A comparison of band gap, formation energy, effective electron mass and lattice parameter a across crystals of space group Fm-3m that contain bromine

The following table lists 14 crystals of space group Fm-3m that contain bromine together with their band gap, formation energy, effective electron mass and lattice parameter a, values that were obtained from r2SCAN calculations carried out in VASP.

\begin{tabular}{lrrrr}
\hline
crystal & band gap (eV) & formation energy (eV/atom) & electron mass (mₑ) & a (Å) \\
\hline
Cs3LuBr6 & 4.760 & -2.175 & 0.4 & 12.2176 \\
Tl3SbBr6 & 1.095 & -0.884 & 0.2 & 11.6680 \\
Cs2AgSbBr6 & 1.105 & -1.360 & 0.3 & 11.2326 \\
Na3YBr6 & 3.831 & -1.901 & 0.4 & 11.1384 \\
K2AgSbBr6 & 1.048 & -1.250 & 0.3 & 11.1298 \\
CsRbCd2Br6 & 1.428 & -1.556 & 0.2 & 11.0549 \\
Cs2SnBr6 & 1.818 & -1.572 & 0.4 & 10.9766 \\
Li6VBr8 & 2.393 & -1.764 & 1.3 & 10.9084 \\
Li3YBr6 & 3.686 & -1.761 & 0.5 & 10.7927 \\
K2SnBr6 & 1.607 & -1.472 & 0.3 & 10.6354 \\
Tl2SnBr6 & 1.534 & -1.024 & 0.3 & 10.5499 \\
Tl2SeBr6 & 1.863 & -0.684 & 0.4 & 10.4341 \\
Li6VBr2Cl6 & 2.593 & -1.933 & 1.5 & 10.4225 \\
Ag2SnBr6 & 1.129 & -0.478 & 0.5 & 10.2505 \\
\hline
\end{tabular}

The band gap and the formation energy tend to run in opposite directions here: a larger band gap usually goes together with a lower formation energy. An exception can be seen in Tl2SeBr6 compared with Cs2AgSbBr6, since Tl2SeBr6 has a larger band gap (1.863 eV as opposed to 1.105 eV) but a higher formation energy (-0.684 eV/atom as opposed to -1.360 eV/atom).

The comparison of Ag2SnBr6 with K2AgSbBr6 gives a further exception. Here the larger band gap belongs to Ag2SnBr6 (1.129 eV, against 1.048 eV for K2AgSbBr6), while the formation energy of Ag2SnBr6, at -0.478 eV/atom, is higher than the -1.250 eV/atom found for K2AgSbBr6. Taken as a group, the 3 crystals that contain thallium show a mean formation energy of -0.864 eV/atom, compared with -1.566 eV/atom for the others.